### Computed density and effective hole mass for crystals that contain titanium

For 12 crystals that contain titanium, the density and effective hole mass were calculated in GPAW with PBE+D3(BJ), and the table collects the results.

| crystal | structure | density (g/cm³) | hole mass (mₑ) |
|---|---|---|---|
| ZrTiI2N2 | Pmm2 | 5.269 | 0.30 |
| ZrHfTiS6 | R3 | 4.596 | 0.53 |
| ZrTiI8 | P2 | 5.029 | 0.56 |
| ZrHf2TiS8 | P2/m | 5.013 | 0.56 |
| HfTiI8 | P2 | 5.408 | 0.57 |
| Hf3TiS8 | P2/m | 5.588 | 0.58 |
| ZrTiSeS5 | Pm | 4.019 | 0.62 |
| HfTiI8 | C2 | 5.474 | 0.62 |
| TiSnI8 | P2 | 5.143 | 0.66 |
| TiPbI6 | R3 | 5.507 | 0.69 |
| TiPbI3Cl3 | P3 | 4.538 | 1.56 |
| TiAsCl | P3m1 | 4.306 | 1.66 |

In this set, the density did not follow the effective hole mass in any recognisable pattern. The mean effective hole mass was 0.51 mₑ for the 5 crystals that contain zirconium, against 0.91 mₑ for the rest.